This table records the calculated maximum gap near the Fermi level, distance to the site's neighbours and change in volume per atom for 10 point defects in crystals that contain nitrogen. All calculations were done with PBE in VASP.

| crystal | crystal structure | defect | max. gap near the Fermi level (eV) | mean distance to neighbours (Å) | change in volume (%) |
|---|---|---|---|---|---|
| Al2GaN3 | P-3m1 | S-doped, cell of 48 atoms | 0.73 | 2.2764 | 3.55 |
| AlGa3In4N8 | Pm | Cd-doped, cell of 32 atoms | 0.39 | 2.2429 | 2.22 |
| Sc2AlN3 | Immm | 6.67% C | 0.32 | 2.2000 | 0.78 |
| Ga3AlN4 | Pm | O-doped, cell of 32 atoms | 1.97 | 2.0406 | 1.47 |
| GaN | wurtzite | 5.56% Zn | 1.61 | 2.0333 | 0.28 |
| Al3Ga2InN6 | Cm | Ge-doped, cell of 36 atoms | 1.84 | 1.9162 | 0.85 |
| Si3N4 | I-43d | 16.7% Ga | 3.89 | 1.8917 | 4.62 |
| AlGaIn2N4 | P3m1 | Si-doped, cell of 32 atoms | 0.21 | 1.8522 | −0.20 |
| ScAl3N4 | Pmm2 | 16.7% Si | 2.23 | 1.7972 | −1.79 |
| MgSiN2 | Pna2_1 | 12.5% B | 3.77 | 1.6187 | −1.98 |

The largest change in volume per atom in the table was found for Si3N4 with 16.7% Ga (4.62 %), the smallest change in volume per atom for MgSiN2 with 12.5% B (−1.98 %). A larger distance to the site's neighbours tended to go with a larger change in volume per atom in this set. The tendency did not hold for Sc2AlN3 with 6.67% C and Si3N4 with 16.7% Ga. Although the distance to the site's neighbours of Sc2AlN3 with 6.67% C was larger (2.2000 Å, compared with 1.8917 Å), its change in volume per atom came out smaller (0.78 %, compared with 4.62 %). Although their distance to the site's neighbours was almost equal, at 1.9162 Å for Ge-doped Al3Ga2InN6 and 1.8917 Å for Si3N4 with 16.7% Ga, the change in volume per atom differed clearly, with 0.85 % for Ge-doped Al3Ga2InN6 and 4.62 % for Si3N4 with 16.7% Ga.